For 6 crystals of space group Fm-3m that contain oxygen, the lattice parameter a, density, minimum optical phonon frequency and maximum zone-centre phonon frequency without LO shift are given in the following table. The values were obtained from calculations with r2SCAN in the unnamed code.

| crystal | a (Å) | density (g/cm³) | min. optical phonon at Γ (cm⁻¹) | max. phonon at Γ, no LO shift (cm⁻¹) |
|---|---|---|---|---|
| MgGe2TeO6 | 7.782 | 5.5 | -247.75 | 848.5 |
| BaZr2PbO6 | 8.365 | 7.1 | -140.50 | 820.1 |
| K2TaNbO6 | 7.987 | 5.8 | -138.97 | 910.8 |
| Zn6WO8 | 8.665 | 7.2 | 51.68 | 592.3 |
| Ba2ZrNbO6 | 8.303 | 6.4 | 110.08 | 745.5 |
| Ba2TiSnO6 | 8.124 | 6.7 | 126.60 | 755.0 |

When the crystals are compared in pairs, the one with the larger lattice parameter a usually also has the higher density. Not all crystals follow the trend, as Ba2ZrNbO6 and Ba2TiSnO6 show. The lattice parameter a is larger for Ba2ZrNbO6 (8.303 Å versus 8.124 Å), but the density of Ba2ZrNbO6, 6.4 g/cm³, is lower than that of Ba2TiSnO6, 6.7 g/cm³. The density ranges from 5.5 g/cm³ for MgGe2TeO6 to 7.2 g/cm³ for Zn6WO8. In the table of phonon frequencies, a negative value is used to stand for an imaginary frequency. Such a frequency indicates that the structure is not stable in this form.